# The density and formation energy of crystals that contain boron

The table below lists the calculated density and formation energy of 8 crystals that contain boron, obtained with PET-OMAD-S in UPET 0.3.1. Not all of these crystals need be possible to make, and calculations of this kind cannot settle the question. Some exist only on paper.

```
crystal          density (g/cm³)  formation energy (eV/atom)
Al2B3N5 (R3m)                3.4                     -1.0929
AlB5P6 (Cm)                  2.9                     -0.3098
Ga3BP4 (P-43m)               4.0                     -0.2898
AlIn2BN4 (P3m1)              5.7                     -0.2551
B6SbP2N3 (P31m)              4.2                      0.0100
ScAl2B5As8 (Cm)              4.7                      0.0486
B3Bi3N8 (P-6)                8.0                      0.5018
B2SbN (R3m)                  5.5                      0.6245
```

Looking down the table, the crystals with a higher density mostly show a higher formation energy as well. Still, there are departures from the trend, such as AlIn2BN4 and ScAl2B5As8. Here AlIn2BN4 has the higher density, at 5.7 g/cm³ against 4.7 g/cm³, while its formation energy is lower, at -0.2551 eV/atom against 0.0486 eV/atom.